Calculated maximum gap near the Fermi level and maximum atomic spin moment for point defects in crystals that contain oxygen

The maximum gap near the Fermi level and maximum atomic spin moment shown here were obtained from HSE06@PBE calculations in GPAW 26.7.0 for 9 point defects in crystals that contain oxygen. The atomic positions and cell shapes came from an earlier relaxation with PBEsol.

```
crystal    crystal structure                                                                       defect  max. gap near the Fermi level (eV)  max. spin moment of an atom (μB)
ZrO2                I4_1/amd                                                    N-doped, cell of 30 atoms                                2.53                             0.257
LaYNb2O8                  C2                                                   Re-doped, cell of 24 atoms                                2.29                             1.349
SiO2                    C2/c                                                                      8.33% N                                3.62                             0.285
La3YO6                  P3m1                                                    N-doped, cell of 30 atoms                                2.93                             0.234
Na2LiN3O6               Imm2                                                 Na vacancy, cell of 23 atoms                                2.23                             0.155
NaRhO2                  R-3m  Rh-on-Na antisite, −3% biaxial strain in the (0001) plane, cell of 28 atoms                                2.67                             1.409
LuTaO4                  C2/c                                                    W-doped, cell of 24 atoms                                3.41                             0.669
LiTaO3                  Cmcm                                                   Br-doped, cell of 30 atoms                                2.95                             0.303
LaAlO3                  Cmcm                                   Al vacancy (site 1 of 2), cell of 29 atoms                                3.75                             0.446
```

The largest maximum atomic spin moment in the table was found for the Rh-on-Na antisite in NaRhO2, at 1.409 μB, while the smallest maximum atomic spin moment was that of the Na vacancy in Na2LiN3O6, at 0.155 μB. Within this set of crystals, maximum gap near the Fermi level and maximum atomic spin moment showed no clear connection.